For 9 crystals of two elements, the density and volume per atom shown below come from calculations with RPBE+D3(BJ), run in GPAW. Unlike the other columns, the mean atomic mass needs no calculation, since the formula alone fixes it.

| crystal | density (g/cm³) | mean atomic mass (u) | volume per atom (Å³) |
|---|---|---|---|
| BN (zinc blende) | 3.6 | 12.41 | 5.71 |
| MgB2 (P6/mmm) | 3.0 | 15.31 | 8.44 |
| NbB2 (P6/mmm) | 7.8 | 38.18 | 8.16 |
| NiSi2 (fluorite) | 5.4 | 38.29 | 11.81 |
| SnO2 (Pmmm) | 4.0 | 50.24 | 20.69 |
| CdS (zinc blende) | 5.2 | 72.23 | 23.25 |
| InAs (zinc blende) | 6.2 | 94.87 | 25.55 |
| CdSe (wurtzite) | 6.1 | 95.69 | 26.13 |
| TaN (NiAs type) | 16.5 | 97.48 | 9.79 |

As a rule, volume per atom and mean atomic mass rise together in this table. CdS and TaN go against this tendency. CdS has the larger volume per atom (23.25 Å³ against 9.79 Å³), yet its mean atomic mass is lower than that of TaN: 72.23 u compared with 97.48 u. Among the 3 crystals that contain boron, the mean volume per atom is 7.44 Å³. For all the others it is 19.54 Å³. CdSe tops the list for volume per atom with 26.13 Å³, while BN comes last with 5.71 Å³.